Computed distance to the site's neighbours, change in volume per atom and substitution energy of selected point defects in crystals that contain silicon

This table holds calculated distance to the site's neighbours, change in volume per atom and substitution energy for 10 point defects in crystals that contain silicon. The calculations used PET-OMat-S as implemented in UPET 0.3.1.

```
crystal    crystal structure                                                               defect  mean distance to neighbours (Å)  change in volume (%)  substitution energy (eV)
SiO2                    P2_1                                           Al-doped, cell of 36 atoms                            1.748                  1.09                      1.68
TiSiC2                  P3m1                                            B-doped, cell of 36 atoms                            1.784                 -2.00                      2.56
Zr2SiGeO8                I-4                                           Hf-doped, cell of 24 atoms                            2.204                 -0.51                     -0.30
CoSi2                 I4/mmm  Ni-doped, −0.8% biaxial strain in the (001) plane, cell of 24 atoms                            2.313                  0.11                      0.71
SiC                 wurtzite                                           Cl-doped, cell of 36 atoms                            2.334                  2.69                      5.68
Fe3Si                  Fm-3m                                           As-doped, cell of 32 atoms                            2.433                  1.00                      1.05
RuSi               CsCl type                                           Mn-doped, cell of 32 atoms                            2.477                 -0.88                      0.37
SiGe                wurtzite                                           Sb-doped, cell of 36 atoms                            2.601                  1.38                      0.70
TaSiAs                P4/nmm                                           Hf-doped, cell of 24 atoms                            2.741                  1.02                     -0.59
SrSi2                 P4_132                                           La-doped, cell of 48 atoms                            3.263                 -0.36                     -0.30
```

For Cl-doped SiC the change in volume per atom is 2.69 %, the largest change in volume per atom listed. For B-doped TiSiC2 it is -2.00 %, the smallest change in volume per atom listed. Sorting by the substitution energy gives no recognizable order in the change in volume per atom. Defects are neutral. Energies refer to atoms exchanged with the pure elements.